For 15 crystals of two elements, we worked out the minimum direct gaps. The method was revPBE+D3(BJ), and the program was Quantum ESPRESSO 7.5. The table shows the values. Before these calculations, the structures had been relaxed with a different method, PBE+D3(BJ). The mean atomic mass is fixed by the formula. The calculations do not change it.

```
crystal	structure	mean atomic mass (u)	minimum direct gap (eV)
Bi2O3	Fdd2	93.2	2.075
TeO2	Pbca	53.2	2.134
GaSe	R3m	74.3	0.877
Sb2O3	Fdd2	58.3	2.934
Bi2Se3	C2/c	131.0	0.730
CdCl2	R-3m	61.1	3.786
InTe	R3m	121.2	0.305
Sb2Se3	Pnnm	96.1	0.320
GaS	R-3m	50.9	1.634
MgI2	CdI2 type	92.7	3.932
As2Se3	P2_1/c	77.4	1.153
InSe	R3m	96.9	0.400
MgCl2	R-3m	31.7	5.794
P2Se3	P2_1/c	59.8	1.642
Bi2Te3	R-3m	160.2	0.286
```

In the table, the minimum direct gap ranges from 0.286 eV for Bi2Te3 to 5.794 eV for MgCl2. So MgCl2 has the largest minimum direct gap and Bi2Te3 the smallest minimum direct gap. Crystals with a larger minimum direct gap mostly have a lower mean atomic mass. This is a trend, not a strict rule. Compare MgI2 with GaS. The minimum direct gap is larger for MgI2 (3.932 eV) than for GaS (1.634 eV). But the mean atomic mass of MgI2 (92.7 u) is higher than that of GaS (50.9 u).